A table of 15 point defects in crystals that contain boron is given below, with the density of states near the Fermi level and maximum shift of a host atom of each. These quantities were computed with PBEsol, and the unnamed code was used for the calculations.

```
crystal    crystal structure                                                                              defect  DOS within 0.4 eV of the Fermi level (states/eV per atom)  max. shift of a host atom (Å)
Nb5Ge3B             P6_3/mcm                                         Nb vacancy (17-fold site), cell of 35 atoms                                                        0.5                           0.32
AlB2AsP2                  Cm  B vacancy (next to 4 P), +3% biaxial strain in the (10-10) plane, cell of 23 atoms                                                        0.3                           0.20
InBP2                   P3m1                                     B-on-P antisite (3-fold site), cell of 36 atoms                                                        0.1                           0.36
VMoB4                   Pmmm                                           B vacancy (site 2 of 2), cell of 23 atoms                                                        0.4                           0.05
MoB4                    Immm                                                    H interstitial, cell of 41 atoms                                                        0.1                           0.09
W2B                   I4/mcm                                                    H interstitial, cell of 25 atoms                                                        0.5                           0.05
TiB                     Pnma                                                         B vacancy, cell of 31 atoms                                                        0.6                           0.18
Fe6Ge2B                P-62m                                         Fe vacancy (13-fold site), cell of 26 atoms                                                        0.7                           0.12
Lu2AlGaB8               Amm2                                                        Lu vacancy, cell of 23 atoms                                                        0.1                           0.21
Nb6BC3                  Amm2                                           C vacancy (next to 1 B), cell of 29 atoms                                                        0.4                           0.08
TiB2                  P6/mmm                                                    O interstitial, cell of 25 atoms                                                        0.2                           0.21
FeNi3B4                   Pm                                                    O interstitial, cell of 33 atoms                                                        0.4                           0.39
TaB                rock salt                                                         B vacancy, cell of 31 atoms                                                        0.2                           0.05
Co9Ge4B2               I-42m                                                   Co interstitial, cell of 31 atoms                                                        0.9                           0.29
MoB2                P6_3/mmc                                           B vacancy (site 2 of 3), cell of 47 atoms                                                        0.3                           0.05
```

In this table, maximum shift of a host atom and density of states near the Fermi level are not related in any clear way. The 3 crystals that contain molybdenum have a mean maximum shift of a host atom of 0.06 Å. For the others, a mean of 0.20 Å is found.